**Crystals of two elements compared by minimum direct gaps**

Here we turn to 8 crystals of two elements. Their minimum direct gaps, as calculated with HSE06@PBE in GPAW, are listed in the table that follows. The crystal structures used here had been relaxed beforehand with LDA. The mean atomic mass in the table is not a result of the calculations but follows directly from the formula.

| crystal | mean atomic mass (u) | minimum direct gap (eV) |
|---|---|---|
| Si3N4 (P6_3/m) | 20.04 | 6.1 |
| SiO2 (Ima2) | 20.03 | 7.7 |
| Hf3N4 (Fd-3m) | 84.50 | 2.1 |
| SrF2 (fluorite) | 41.87 | 9.5 |
| GeO2 (P4_2/mnm) | 34.88 | 3.8 |
| BaSe (rock salt) | 108.15 | 2.9 |
| BaO (rock salt) | 76.66 | 3.4 |
| SiGe3 (R3m) | 61.49 | 1.1 |

The minimum direct gap is largest for SrF2, where it reaches 9.5 eV, and smallest for SiGe3, where it comes to 1.1 eV. In most cases, a crystal with a higher mean atomic mass has a smaller minimum direct gap, though this should be read as a tendency rather than a strict rule. Looking closely, SrF2 and Si3N4 do not fit the pattern. The mean atomic mass is 41.87 u for SrF2 and 20.04 u for Si3N4, while the minimum direct gap is 9.5 eV for SrF2 and 6.1 eV for Si3N4, so the minimum direct gap of SrF2 is larger.